## On the Poisson's ratio and bulk modulus of crystals of space group Cm that contain arsenic

This section turns to 12 crystals of space group Cm that contain arsenic, whose Poisson's ratio and bulk modulus were computed with PET-OMAD-S as implemented in UPET 0.3.1 and are listed in the table that follows.

```
crystal      Poisson's ratio  bulk modulus (GPa)
Mg6BiAs3              0.3191                45.5
AlIn2SbAs2            0.2949                52.7
Al2In3SbAs4           0.2873                54.7
AlGa6Sb2As5           0.2552                58.3
AlGaIn4As5P           0.2913                59.7
Al2Ga2InAs5           0.2740                62.2
Al6SbAs3P2            0.2749                68.2
ScAl2B5As8            0.2711                79.8
AlGa6As5N2            0.2561                79.9
TaNbAs2               0.3328               156.1
WMoAs2P2              0.2497               168.9
Ta4Nb2AsPC4           0.3471               212.3
```

Within this set, Ta4Nb2AsPC4 has the highest Poisson's ratio, at 0.3471, whereas WMoAs2P2 has the lowest Poisson's ratio, at 0.2497. In this table, the Poisson's ratio and the bulk modulus do not appear to be related in any clear way. The mean Poisson's ratio is 0.2756 among the 8 crystals that contain aluminium and 0.3122 among those that do not.

Calculations like these leave open whether all of the crystals can be produced, and a number of them have so far existed only on paper.